Crystals of four elements, calculated bulk modulus, elastic constant C33 and effective hole mass

This table holds calculated bulk modulus, elastic constant C33 and effective hole mass of 8 crystals of four elements. Method: PBEsol, program: unnamed code.

| crystal | structure | bulk modulus (GPa) | C33 (GPa) | hole mass (mₑ) |
|---|---|---|---|---|
| Ca4In4Sb3As | R3m | 40.04 | 73 | 0.487 |
| ScHfTaO6 | P4_2nm | 213.40 | 455 | 2.101 |
| Mg2ZnHgTe4 | I-42m | 40.48 | 53 | 0.227 |
| Mg2Cd2TeSe3 | R3m | 46.04 | 74 | 0.376 |
| SrAlGaS4 | P4/nbm | 38.73 | 116 | 0.871 |
| Mg2TiSiO6 | R3 | 184.05 | 291 | 1.704 |
| CuSeCN | P6_3mc | 48.13 | 191 | 0.509 |
| MgZnCd2S4 | P3m1 | 62.83 | 107 | 0.476 |

The elastic constant C33 and the effective hole mass tend to rise together: a higher elastic constant C33 mostly comes with a larger effective hole mass. Mg2Cd2TeSe3 does not fit this trend. Its elastic constant C33 is higher than that of Ca4In4Sb3As (74 GPa against 73 GPa), yet its effective hole mass is smaller (0.376 mₑ against 0.487 mₑ). ScHfTaO6 has the largest effective hole mass in the table, 2.101 mₑ, and Mg2ZnHgTe4 the smallest, 0.227 mₑ.